We look at 7 crystals of space group Pmm2 that contain phosphorus. Their band gaps were calculated with LDA. The code was GPAW 26.7.0. These calculations start from structures relaxed with r2SCAN+D3(BJ). The mean atomic mass is not a calculated result. It follows from the formula.

```
crystal    mean atomic mass (u)  band gap (eV)
B7SbP8                       28            0.0
InB7P8                       27            0.0
InB3PN3                      28            0.2
AlBP2                        25            0.5
SiGeP2Cl2                    39            0.0
GaB3PN3                      22            1.5
AlB3PN3                      17            1.4
```

There is a tendency here. A higher mean atomic mass mostly means a smaller band gap. The tendency does not hold for InB3PN3 and InB7P8. The mean atomic mass is 28 u for InB3PN3 and 27 u for InB7P8. The band gap is 0.2 eV for InB3PN3 and 0.0 eV for InB7P8, so larger for InB3PN3.

Keep in mind that some of these crystals exist only on paper. The calculations do not show which ones can be made.